Below are 9 crystals of space group C2/c with their density and isotopically pure lattice thermal conductivity at 300 K. We computed them with r2SCAN, using the unnamed plane-wave code.

```
crystal  density (g/cm³)  lattice thermal conductivity at 300 K, single isotopes (W/(m K))
LuBiO4             9.748                                                               3.7
LaTaO4             7.687                                                               3.8
YBiO4              7.593                                                               4.0
ScTaO4             7.294                                                               4.3
LaBiO4             7.670                                                               4.5
LuTaO4             9.822                                                               5.6
AsO2               5.669                                                               7.1
SbO2               6.609                                                              10.9
Sc2InN3            5.785                                                              11.7
```

- Where the isotopically pure lattice thermal conductivity at 300 K is higher, the density is usually lower.
- The trend fails for LuTaO4 and YBiO4. LuTaO4 has the higher isotopically pure lattice thermal conductivity at 300 K of the two, 5.6 W/(m K) against 4.0 W/(m K). Still, its density is higher, at 9.822 g/cm³ against 7.593 g/cm³.
- Of the crystals, 3 contain bismuth. Their mean isotopically pure lattice thermal conductivity at 300 K is 4.1 W/(m K), against 7.2 W/(m K) for the others.